This table holds formation energy and minimum direct gap for 11 crystals of space group P-4m2, each obtained from PBE calculations run in VASP.

```
crystal       formation energy (eV/atom)  minimum direct gap (eV)
Mg2TeS                           -1.0964                      1.7
Zr2HfTiS8                        -1.2127                      0.4
TaInO4                           -2.2186                      3.0
MgZn5O6                          -1.6342                      0.9
Cs2Ba2Br3Cl3                     -2.1810                      4.1
HfGe2SnO8                        -1.8515                      0.8
Cs2Pb2Br3Cl3                     -1.4639                      2.0
SnC3                              1.4502                      0.6
Ca2PbP2                          -0.6855                      0.6
Zr2TiSiO8                        -2.8184                      2.0
Zr3TiO8                          -3.2636                      2.3
```

Crystals with a higher formation energy mostly have a smaller minimum direct gap. Mg2TeS and HfGe2SnO8 go against this: Mg2TeS has the higher formation energy (-1.0964 eV/atom against -1.8515 eV/atom), yet its minimum direct gap is larger, 1.7 eV against 0.8 eV. The same holds for Cs2Ba2Br3Cl3 and Zr2TiSiO8. With -2.1810 eV/atom, Cs2Ba2Br3Cl3 has a higher formation energy than Zr2TiSiO8 at -2.8184 eV/atom, but its minimum direct gap of 4.1 eV is larger than the value of 2.0 eV found for Zr2TiSiO8.